### Computed band gap and ionisation energy for sheets that contain oxygen

All values of band gap and ionisation energy in the table refer to 8 sheets that contain oxygen and were computed with CP2K at the PBE level. All calculations were carried out on structures that had been relaxed beforehand using PBE+D3(BJ).

| crystal | form | band gap (eV) | ionisation energy (eV) |
|---|---|---|---|
| CdMoTeO6 | single layer | 3.29 | 8.337 |
| Nb2O5 | 2 layers | 2.74 | 9.285 |
| Ta2Mo2O11 | 2 layers | 2.66 | 8.624 |
| TaVO5 | single layer | 1.91 | 8.718 |
| PtO2 | turned 180°, O over O | 1.52 | 6.887 |
| WMoO4 | single layer | 1.17 | 6.569 |
| WO2 | 4 layers | 1.10 | 6.444 |
| NbIBrO | 2 layers | 0.75 | 5.554 |

The band gap and the ionisation energy tend to increase together, so that crystals whose band gap is larger mostly show a higher ionisation energy. Not all pairs follow the trend. For CdMoTeO6, the band gap is larger than for TaVO5 (3.29 eV against 1.91 eV), while the ionisation energy of CdMoTeO6 (8.337 eV) is lower than that of TaVO5 (8.718 eV). The band gap is largest for CdMoTeO6 (3.29 eV) and smallest for NbIBrO (0.75 eV).